Table of Poisson's ratio, minimum direct gap, maximum zone-centre phonon frequency without LO shift and estimated Vickers hardness for crystals that contain arsenic

I calculated the Poisson's ratio, minimum direct gap, maximum zone-centre phonon frequency without LO shift and estimated Vickers hardness of 17 crystals that contain arsenic with PBEsol in the unnamed code, and the table below lists the results.

| crystal | structure | Poisson's ratio | minimum direct gap (eV) | max. phonon at Γ, no LO shift (cm⁻¹) | estimated Vickers hardness (GPa) |
|---|---|---|---|---|---|
| Al2In2SbAs3 | Pm | 0.281 | 0.4 | 349 | 5 |
| Al5Sb4As | R3m | 0.272 | 0.4 | 353 | 5 |
| In5AsP4 | I-4 | 0.292 | 0.4 | 333 | 5 |
| Al2In3As5 | Imm2 | 0.284 | 0.4 | 342 | 5 |
| Al2Ga2Sb3As | R3m | 0.260 | 0.3 | 330 | 5 |
| Al3In5As4P4 | Cm | 0.285 | 0.6 | 402 | 5 |
| AlGa2Sb2As | C222_1 | 0.255 | 0.4 | 343 | 5 |
| Al6Sb3As2P | P3m1 | 0.272 | 0.5 | 421 | 5 |
| Al2Ga2InAs5 | Imm2 | 0.265 | 0.6 | 374 | 6 |
| Ga3SbAsP | Cm | 0.244 | 0.3 | 350 | 6 |
| Al6SbAsP4 | Cm | 0.274 | 1.0 | 435 | 6 |
| Al2AsP | Pm | 0.272 | 1.3 | 428 | 6 |
| Al2AsP | Pmn2_1 | 0.272 | 1.3 | 426 | 6 |
| AlGa5As2P4 | Cm | 0.248 | 1.3 | 427 | 7 |
| Ga3AsP2 | Imm2 | 0.241 | 1.3 | 370 | 8 |
| Al2GaB2As5 | Imm2 | 0.245 | 0.3 | 604 | 8 |
| B3SbAsP | P3m1 | 0.163 | 1.5 | 755 | 17 |

Of all rows, In5AsP4 shows the highest Poisson's ratio, at 0.292. The lowest Poisson's ratio belongs to B3SbAsP, at 0.163. The estimated Vickers hardness and the Poisson's ratio tend to move in opposite directions in this table, although a few rows break the pattern. Al6SbAsP4 and AlGa2Sb2As do not fit the trend: estimated Vickers hardness 6 GPa against 5 GPa, yet Poisson's ratio 0.274 against 0.255, so the Poisson's ratio of Al6SbAsP4 is higher.